For 7 crystals that contain tungsten, band gaps were calculated with HSE06@PBE, using GPAW. Atomic positions and cells were first relaxed with PBE. The mean atomic mass follows directly from the composition and was not calculated.

\begin{tabular}{lrrr}
\hline
crystal & structure & mean atomic mass (u) & band gap (eV) \\
\hline
MgWO4 & I4\_1/amd & 45.4 & 6.3 \\
CaWO4 & I4\_1/amd & 48.0 & 6.2 \\
Sr2ZnWO6 & P2\_1/c & 52.0 & 5.0 \\
SrWO4 & I4\_1/amd & 55.9 & 6.3 \\
HfWO5 & Pmm2 & 63.2 & 2.8 \\
HfWO5 & Pm & 63.2 & 2.3 \\
Zn3WPb3Sb2O14 & P321 & 63.9 & 3.6 \\
\hline
\end{tabular}

- Down one group the band gap changes direction along the way, as the series MgWO4 6.3 eV, CaWO4 6.2 eV, SrWO4 6.3 eV shows.
- The band gap and the mean atomic mass tend to move in opposite directions: a larger band gap mostly comes with a lower mean atomic mass.
- Compare SrWO4 and CaWO4: the band gap is larger for SrWO4 (6.3 eV, against 6.2 eV), but the mean atomic mass is higher (55.9 u, against 48.0 u).